Here I collect 16 crystals that contain palladium and give their mean nearest-neighbour distance and density of states near the Fermi level, each calculated with PBEsol using SIESTA.

```
crystal             mean nearest-neighbour distance (Å)  DOS within 0.2 eV of the Fermi level (states/eV per atom)
Mn5Co4Pd (P4/mmm)                                 2.468                                                      0.746
LiPd2Sn (Heusler)                                 2.719                                                      0.392
Pd3PtSi2Ge2 (Pm)                                  2.458                                                      0.242
NiPd (C2/m)                                       2.508                                                      1.542
Lu2Pd2Pb (P4/mbm)                                 2.839                                                      0.533
CoPdSbAs (Pmm2)                                   2.488                                                      0.607
InNi3PdBi (P3m1)                                  2.573                                                      0.678
Ti3CoPd2Ge3 (Amm2)                                2.476                                                      0.802
PdCu3N (Pm-3m)                                    2.072                                                      0.094
Ni3PdSi4 (Pm)                                     2.305                                                      0.296
NiAuPdGe (P3m1)                                   2.535                                                      0.651
CuPdSn8 (C222)                                    2.784                                                      0.401
Co3Pd2 (C2/m)                                     2.495                                                      0.937
AgPd3 (Cmmm)                                      2.747                                                      1.136
Li2InPd (F-43m)                                   2.748                                                      0.371
NiPdSn8 (C222)                                    2.720                                                      0.350
```

There is no clear tendency linking the densities of states near the Fermi level and the mean nearest-neighbour distances of these crystals. Of all the crystals here, Lu2Pd2Pb has the largest mean nearest-neighbour distance (2.839 Å), while PdCu3N has the smallest (2.072 Å).